Calculated elastic constant C33, density and volume per atom of crystals of two elements

This table collects our PBEsol results for the elastic constant C33, density and volume per atom of 12 crystals of two elements. We run all calculations in the unnamed code.

| crystal | structure | C33 (GPa) | density (g/cm³) | volume per atom (Å³) |
|---|---|---|---|---|
| Lu5Sn3 | P6_3/mcm | 127 | 10.07 | 25.37 |
| Y2S3 | P-3m1 | 85 | 4.03 | 22.56 |
| GeSe | R3m | 61 | 5.78 | 21.77 |
| RbO2 | I4/mmm | 82 | 3.46 | 18.79 |
| Pd3Se2 | R32 | 163 | 8.65 | 18.33 |
| Al3Mo4 | P6/mmm | 453 | 7.52 | 14.67 |
| Zr3O2 | R-3c | 291 | 7.25 | 14.00 |
| Nb2C | CdI2 type | 428 | 7.93 | 13.81 |
| VRh8 | I4/mmm | 442 | 12.04 | 13.39 |
| NiRu2 | P-62m | 548 | 11.59 | 12.45 |
| Ni3Pd | P6_3/mmc | 351 | 10.16 | 11.55 |
| GeO2 | rutile | 536 | 6.14 | 9.43 |

As a tendency, the table pairs a higher elastic constant C33 with a smaller volume per atom. The tendency does not hold for Al3Mo4 and Ni3Pd. Although Al3Mo4 has the higher elastic constant C33 of the two, 453 GPa against 351 GPa, its volume per atom of 14.67 Å³ is larger than the 11.55 Å³ of Ni3Pd. Of all entries, NiRu2 shows the highest elastic constant C33 (548 GPa) and GeSe the lowest elastic constant C33 (61 GPa).